I ran PBE calculations in SIESTA 5.4.2 for 15 crystals of space group P3m1 that contain tellurium. The table gives their band gaps. The mean atomic mass is not a result of the calculations. It follows from the formula.

| crystal | mean atomic mass (u) | band gap (eV) |
|---|---|---|
| CdHg2Te2S | 133.5 | 0.00 |
| Cd5HgTe6 | 127.4 | 0.37 |
| MgHgTe2 | 120.0 | 0.52 |
| Zn3HgTe4 | 113.4 | 0.63 |
| Zn5HgTe6 | 107.8 | 0.51 |
| Cd2SnTeSe2 | 104.8 | 0.00 |
| PdTeSe | 104.3 | 0.00 |
| MgZn5Sn2Te8 | 100.6 | 0.80 |
| MgCdTe2 | 98.0 | 1.38 |
| ScCuTe2 | 90.9 | 0.25 |
| Mg5HgTe6 | 90.6 | 1.10 |
| CoPd3Te2S2 | 87.2 | 0.00 |
| Cd6TeSeS4 | 84.1 | 0.00 |
| Ga2SiTe | 73.8 | 0.00 |
| Zn3TeC | 67.2 | 0.00 |

- Similar mean atomic mass doesn't mean similar band gap here. ScCuTe2 and Mg5HgTe6 have 90.9 u and 90.6 u for the first, and 0.25 eV and 1.10 eV for the second.
- I see no clear relation between mean atomic mass and band gap in this table.
- The 4 crystals that contain magnesium have a mean band gap of 0.95 eV. The others average 0.16 eV.

Band gaps calculated with PBE are usually smaller than measured ones.